In the following table, 10 crystals of four elements are compared by their band gap and effective hole mass, as calculated with WC in SIESTA. Before these calculations, all structures had been relaxed using PBE. As a quantity determined by the formula, the mean atomic mass is not among the calculated results.

```
crystal     structure  mean atomic mass (u)  band gap (eV)  hole mass (mₑ)
Si2GeSn3N8         C2                    43            0.8            1.51
ScGaIn2N4        P3m1                    50            0.8            0.63
Ba2VGaO6         Pmm2                    49            1.0            1.41
ScGaCu2O4       P-31m                    38            1.5            2.41
ScGaCu2O4        P312                    38            1.5            2.99
Na6AgAuO4        Cmmm                    42            1.7            4.03
Na2YAuCl6       Fm-3m                    54            2.1            0.78
HfTiPb2O6       Fm-3m                    74            2.4            0.45
Ba3SrNb2O9   P6_3/mmc                    55            3.3            2.40
Hf2SiGeO8         I-4                    49            4.2            1.47
```

Values of the effective hole mass extend from 4.03 mₑ in the case of Na6AgAuO4 to 0.45 mₑ in the case of HfTiPb2O6. There is a general tendency for the effective hole mass to be smaller when the mean atomic mass is higher. Against this tendency, the effective hole mass of Ba3SrNb2O9 is larger than that of Ba2VGaO6, 2.40 mₑ as opposed to 1.41 mₑ, even though Ba3SrNb2O9 has the higher mean atomic mass of the two (55 u as opposed to 49 u).